**Crystals of space group C2/c that contain oxygen: effective electron mass, mean nearest-neighbour distance and band gap**

For 7 crystals of space group C2/c that contain oxygen, the effective electron mass, mean nearest-neighbour distance and band gap were calculated with PBEsol using Quantum ESPRESSO. The results are given below.

```
crystal,electron mass (mₑ),mean nearest-neighbour distance (Å),band gap (eV)
Li2CO3,1.76,1.490,5.062
SiO2,0.55,1.615,5.683
MgZnGe2O6,0.31,1.806,2.425
Sc2Ge2O7,0.57,1.810,4.350
AlAuO3,0.99,1.939,1.272
NbAg3O4,1.94,1.971,0.913
BiSbO4,0.71,2.022,2.692
```

In most cases, a larger mean nearest-neighbour distance goes with a smaller band gap. The tendency does not hold for BiSbO4 and AlAuO3. The mean nearest-neighbour distance of BiSbO4 is larger, 2.022 Å against 1.939 Å, but its band gap, 2.692 eV, is larger than that of AlAuO3, 1.272 eV. MgZnGe2O6 and Sc2Ge2O7 match closely in mean nearest-neighbour distance (1.806 Å, 1.810 Å) but not in band gap (2.425 eV, 4.350 eV).